The formation energy, volume per atom and density given here for 10 crystals of space group P-3m1 are calculated values (r2SCAN, the unnamed code). Unlike the other columns, the mean atomic mass was derived from the formula.

\begin{tabular}{lrrrr}
\hline
crystal & formation energy (eV/atom) & mean atomic mass (u) & volume per atom (Å³) & density (g/cm³) \\
\hline
Ca3LaSn2 & -0.71 & 82.76 & 30.92 & 4.44 \\
Ti4In2CO & -1.13 & 56.14 & 14.65 & 6.36 \\
BaSrNi2S6 & -1.08 & 53.47 & 21.03 & 4.22 \\
LaSc2N3 & -1.80 & 45.14 & 13.55 & 5.53 \\
SiCO4 & -1.49 & 17.35 & 13.61 & 2.12 \\
ZrRuN2 & -0.52 & 55.08 & 11.21 & 8.16 \\
VWC2 & -0.15 & 64.70 & 9.95 & 10.80 \\
HfV2C3 & -0.69 & 52.73 & 10.06 & 8.70 \\
TiTa & 0.16 & 114.41 & 17.86 & 10.64 \\
LaAl2Ge2 & -0.55 & 67.63 & 22.50 & 4.99 \\
\hline
\end{tabular}

Among the listed crystals, the density is highest for VWC2 (10.80 g/cm³) and lowest for SiCO4 (2.12 g/cm³). With some exceptions, the crystals with a higher formation energy are also those with a higher density. An exception is BaSrNi2S6: its formation energy is higher than that of LaSc2N3 (-1.08 eV/atom against -1.80 eV/atom), yet its density is lower (4.22 g/cm³ against 5.53 g/cm³).